## Results for crystals that contain bismuth: density, volume per atom and band gap

Runs in SIESTA 5.4.2 with PBE+U gave the density, volume per atom and band gap of the 8 crystals that contain bismuth listed in the table. Mean atomic masses were taken from the formulas, not from the calculations.

```
crystal,density (g/cm³),mean atomic mass (u),volume per atom (Å³),band gap (eV)
Cs2CuBiF6 (P4/mmm),5.119,65.23,21.159,0.5
VCdBiO6 (P-1),6.122,52.04,14.114,0.5
LuV2BiO8 (I-4),6.760,51.15,12.566,2.6
V4AgBiO12 (P-1),4.267,39.59,15.406,1.7
BiVO4 (I4_1/a),6.691,53.99,13.399,2.4
BiVO4 (I4_1/amd),5.894,53.99,15.209,3.0
Li2NbBiO6 (R-3),5.732,41.18,11.928,0.9
Cs2NaBiF6 (Fm-3m),5.134,61.18,19.788,5.0
```

The band gap and the density did not follow each other in any clear way here. Calculations like these do not tell whether a crystal can be made. Some of the crystals listed exist only on paper.